## Minimum direct gaps of crystals that contain tungsten

This table holds calculated minimum direct gaps for 7 crystals that contain tungsten. The method was revTPSS, and the program VASP. The crystal structures had been relaxed beforehand with a different method, PBEsol. Unlike the other columns, the mean atomic mass was not calculated but derived from the formula.

| crystal | minimum direct gap (eV) | mean atomic mass (u) |
|---|---|---|
| HfWO5 (Pmc2_1) | 0.92 | 63.19 |
| HfWO5 (Pm) | 0.65 | 63.19 |
| WSnO5 (Pmc2_1) | 1.77 | 54.65 |
| WSnO5 (Pm) | 0.95 | 54.65 |
| W2MoO9 (Cmmm) | 0.99 | 50.64 |
| WMoTeO9 (P2/m) | 1.04 | 45.95 |
| TiWO5 (Pmc2_1) | 1.11 | 44.53 |

A higher mean atomic mass mostly goes together with a smaller minimum direct gap in this table. An exception is found in WSnO5 (Pmc2_1) and WMoTeO9: the mean atomic mass of WSnO5 (Pmc2_1) is higher (54.65 u against 45.95 u), but its minimum direct gap of 1.77 eV is larger than the 1.04 eV of WMoTeO9. The minimum direct gap ranges from 0.65 eV for HfWO5 (Pm) to 1.77 eV for WSnO5 (Pmc2_1).